Below are the volume per atom, transverse speed of sound and bulk modulus for 10 crystals that contain gallium. All values are my own calculations, done with r2SCAN in the unnamed plane-wave code.

| crystal | volume per atom (Å³) | transverse speed of sound (km/s) | bulk modulus (GPa) |
|---|---|---|---|
| Sc2AlGaO6 (R3) | 10.194 | 4.5 | 195.8 |
| Sc4GaN5 (Immm) | 11.021 | 5.5 | 214.3 |
| GaNi5P (P4/mmm) | 11.252 | 3.5 | 207.2 |
| AlGa2In3N6 (P3m1) | 13.279 | 3.5 | 163.2 |
| GaIn3N4 (P3m1) | 14.535 | 3.1 | 149.0 |
| LiGa (Fd-3m) | 14.681 | 3.0 | 50.6 |
| GaPd5P (P4/mmm) | 14.753 | 2.6 | 180.7 |
| YGa3 (Cu3Au type) | 19.143 | 2.6 | 73.4 |
| AlGaAsP (I2_12_12_1) | 21.575 | 3.6 | 81.4 |
| GaIn3As2P2 (R3m) | 25.677 | 2.6 | 65.6 |

GaIn3As2P2 has the largest volume per atom in the table, 25.677 Å³, and Sc2AlGaO6 has the smallest volume per atom, 10.194 Å³. As a rule in this table, a higher bulk modulus goes together with a smaller volume per atom. One pair that does not fit is AlGaAsP (bulk modulus 81.4 GPa, volume per atom 21.575 Å³) and LiGa (bulk modulus 50.6 GPa, volume per atom 14.681 Å³). The bulk modulus of AlGaAsP is higher, and still its volume per atom is larger. GaPd5P and GaIn3N4 also go against the trend: GaPd5P has the higher bulk modulus (180.7 GPa against 149.0 GPa), yet its volume per atom is larger, 14.753 Å³ against 14.535 Å³ for GaIn3N4. I split the table: the 4 crystals that contain phosphorus average 18.314 Å³ in volume per atom, the remaining ones 13.809 Å³.